Electron affinity and band gap for a set of films with (10-10) faces

The table lists the electron affinity and band gap of 17 films with (10-10) faces, calculated with HSE06@PBE in GPAW. Prior to these calculations, the structures were relaxed with r2SCAN.

| crystal | crystal structure | film | electron affinity (eV) | band gap (eV) |
|---|---|---|---|---|
| GaAs(10-10) | wurtzite | 10.3 Å | 3.6 | 1.6 |
| KAlMo2O8(10-10) | P-3m1 | 4.9 Å | 5.5 | 2.0 |
| MgS(10-10) | wurtzite | 13.9 Å | 2.8 | 4.3 |
| SiC(10-10) | wurtzite | 10.7 Å, H-capped | 1.8 | 3.7 |
| GaP(10-10) | wurtzite | 10.0 Å | 3.6 | 2.1 |
| AlGaInAs3(10-10) | P6_3mc | 7.1 Å | 3.6 | 1.7 |
| Ga2InP3(10-10) | P6_3mc | 10.2 Å | 3.6 | 1.8 |
| MgZn2Cd3O6(10-10) | P31m | 10.1 Å | 4.7 | 2.3 |
| CdS(10-10) | NiAs type | 6.6 Å | 4.7 | 1.6 |
| KAgBr2(10-10) | P-3m1 | 3.7 Å | 2.7 | 3.6 |
| BP(10-10) | wurtzite | 11.0 Å | 4.1 | 1.3 |
| AlN(10-10) | wurtzite | 16.3 Å | 2.5 | 4.1 |
| YAuO2(10-10) | P6_3/mmc | 9.2 Å | 2.4 | 3.4 |
| ZnSe(10-10) | P6_3mc | 3.4 Å | 3.3 | 3.2 |
| MgCd5SeS5(10-10) | P31m | 12.4 Å | 4.1 | 2.7 |
| Cd3TeSe2(10-10) | P6_3mc | 3.8 Å | 3.6 | 2.2 |
| MgTe(10-10) | P6_422 | 6.5 Å | 3.1 | 2.7 |

KAlMo2O8(10-10) shows the largest electron affinity, 5.5 eV, while SiC(10-10) shows the smallest electron affinity, 1.8 eV. Crystals with a larger electron affinity tend to have a smaller band gap. MgZn2Cd3O6(10-10) and GaAs(10-10) run against this tendency: MgZn2Cd3O6(10-10) has the larger electron affinity (4.7 eV against 3.6 eV), yet its band gap is larger (2.3 eV against 1.6 eV). Averaged over the 4 crystals that contain cadmium, the electron affinity is 4.3 eV, against 3.3 eV for the rest.